### Results for crystals of four elements: density, band gap and volume per atom

For 9 crystals of four elements, I calculated the density, band gap and volume per atom with r2SCAN in VASP 6.6.1, and the results are in the table below.

```
crystal,density (g/cm³),band gap (eV),volume per atom (Å³)
Ba2LaAg3O7 (Pmmm),6.85,0.000,15.83
HfTi3Si3Ge (Pm),6.36,0.000,15.63
Y3ScGa2N6 (Pmmm),5.80,0.243,12.76
Ba3BPO7 (P6_3mc),4.84,3.874,16.17
Zn2GaAgS4 (Pmn2_1),4.42,2.173,20.51
Al2Ga3As2P3 (Imm2),3.94,1.775,21.30
RbKIBr (P4/mmm),3.16,4.673,43.55
Na3LiZn2S4 (Imm2),2.83,2.057,19.64
Mg3Si2GeP6 (P31m),2.48,0.000,21.65
```

Looking at volume per atom, RbKIBr comes out highest at 43.55 Å³ and Y3ScGa2N6 lowest at 12.76 Å³. On the whole, the density falls as the volume per atom rises in this table.

Ba2LaAg3O7 doesn't follow this. Its volume per atom is larger than that of Y3ScGa2N6 (15.83 Å³ against 12.76 Å³), yet its density, 6.85 g/cm³, is higher than the 5.80 g/cm³ of Y3ScGa2N6. Because density is mean atomic mass over volume per atom, the heavier atoms of Ba2LaAg3O7 (65.3 u on average, against 44.6 u for Y3ScGa2N6) outweigh its larger volume per atom. That is why Ba2LaAg3O7 is the denser one.